## Crystals of four elements: Poisson's ratio, elastic constant C11 and Debye temperature

We calculated the Poisson's ratio, elastic constant C11 and Debye temperature of 16 crystals of four elements with SevenNet-0, using SevenNet. The results are collected in the table. The mean atomic mass needed no calculation beyond the formula.

| crystal | structure | Poisson's ratio | C11 (GPa) | elastic Debye temperature (K) | mean atomic mass (u) |
|---|---|---|---|---|---|
| K2NbSbO6 | P4/mmm | 0.224 | 335 | 653.32 | 39 |
| Ba2TaAlO6 | P4/mmm | 0.234 | 285 | 508.39 | 58 |
| LiGe2BiO6 | P4/mmm | 0.271 | 274 | 539.37 | 46 |
| SiGe4SnN8 | R3m | 0.272 | 391 | 654.86 | 39 |
| KGeI2Br | P4/mmm | 0.277 | 42 | 156.29 | 89 |
| AlGaInP3 | P3m1 | 0.319 | 112 | 329.72 | 51 |
| LaScAl2O6 | P-3m1 | 0.323 | 197 | 540.63 | 33 |
| MgAl4CdO8 | F-43m | 0.330 | 226 | 608.39 | 27 |
| Al2In3As4P | R3m | 0.332 | 86 | 229.76 | 73 |
| Ba6SnPbO2 | Fm-3m | 0.333 | 61 | 170.73 | 118 |
| Ca2AuBrO2 | R-3m | 0.337 | 89 | 244.59 | 65 |
| NbMo2CN2 | P3m1 | 0.344 | 432 | 540.03 | 54 |
| NaNiCuS2 | P3m1 | 0.349 | 93 | 257.42 | 42 |
| Hf2Ti2VN5 | R3m | 0.352 | 353 | 464.42 | 57 |
| ZrTiMn2O6 | R3 | 0.355 | 214 | 438.29 | 34 |
| Zn2GeSnAs4 | I-4 | 0.369 | 66 | 195.16 | 78 |

The elastic constant C11 ranged from 42 GPa for KGeI2Br to 432 GPa for NbMo2CN2. Crystals with a higher elastic constant C11 mostly had a higher Debye temperature as well, though not in every case. Comparing Hf2Ti2VN5 with LaScAl2O6 gave an exception. Hf2Ti2VN5 had a higher elastic constant C11, 353 GPa against 197 GPa, and still a Debye temperature that was lower, 464.42 K against 540.63 K. We split the table into the 3 crystals that contain nitrogen and the rest. Their mean elastic constants C11 were 392 GPa and 160 GPa.